### Results for crystals that contain silver: minimum direct gaps

Calculations with r2SCAN in GPAW 26.7.0 give the minimum direct gaps of 13 crystals that contain silver. The table collects the results. The geometries were not relaxed with the same method. They had been relaxed with PBE in advance. The column for mean atomic mass is taken from the formula alone, not from the calculations.

| crystal | minimum direct gap (eV) | mean atomic mass (u) |
|---|---|---|
| CuAgCl2 (P3m1) | 0.583 | 60.58 |
| Ca2InAgO4 (P4/mmm) | 2.212 | 45.86 |
| AgInTe2 (I-42d) | 0.418 | 119.47 |
| K3Cr2AgO8 (P-3m1) | 2.474 | 32.65 |
| Ag2H2SO (Pm) | 0.319 | 44.30 |
| Cs2LaAgCl6 (Fm-3m) | 4.173 | 72.53 |
| AgI (zinc blende) | 1.805 | 117.39 |
| SrAgOF (P4/nmm) | 0.661 | 57.62 |
| TlAgI2 (P4/mmm) | 1.887 | 141.51 |
| Ag2ClF (P4/mmm) | 2.654 | 67.55 |
| AgGaS2 (I-42d) | 1.365 | 60.43 |
| LiTaNbAgO6 (R3) | 2.597 | 48.47 |
| Ag2Au2SeS (Amm2) | 0.240 | 120.12 |

- Of all entries, Cs2LaAgCl6 has the largest minimum direct gap (4.173 eV). At the other end stands Ag2Au2SeS, with 0.240 eV.
- In this table, the minimum direct gap and the mean atomic mass show no clear relation.
- The mean minimum direct gap is 0.641 eV among the 3 crystals that contain sulfur. It is 1.946 eV among all other entries.